Table of densities of states near the Fermi level, crystals of three elements

For 8 crystals of three elements, the densities of states near the Fermi level were calculated in VASP 6.6.1 with rSCAN. The results are tabulated here. The crystal structures were relaxed beforehand with PBEsol. The mean atomic mass is not a calculated result. It follows from the formula.

| crystal | structure | DOS within 0.2 eV of the Fermi level (states/eV per atom) | mean atomic mass (u) |
|---|---|---|---|
| MgAuPd6 | P4/mmm | 0.949 | 107 |
| La2Pd2Bi | P4/mbm | 0.650 | 140 |
| NbMo2N3 | P-3m1 | 0.569 | 54 |
| TaSbSe5 | I4mm | 0.424 | 100 |
| Nb2CS | P6_3/mmc | 0.390 | 57 |
| TaSi2C3 | I-4m2 | 0.357 | 46 |
| Ni2RuSi6 | I4/mmm | 0.283 | 43 |
| Al3NiCu | P3m1 | 0.188 | 41 |

Of all entries, MgAuPd6 shows the highest density of states near the Fermi level (0.949 states/eV per atom) and Al3NiCu the lowest density of states near the Fermi level (0.188 states/eV per atom). In most cases, the density of states near the Fermi level is higher where the mean atomic mass is higher. La2Pd2Bi runs against this: its mean atomic mass is higher than that of MgAuPd6 (140 u against 107 u), yet its density of states near the Fermi level is lower (0.650 states/eV per atom against 0.949 states/eV per atom).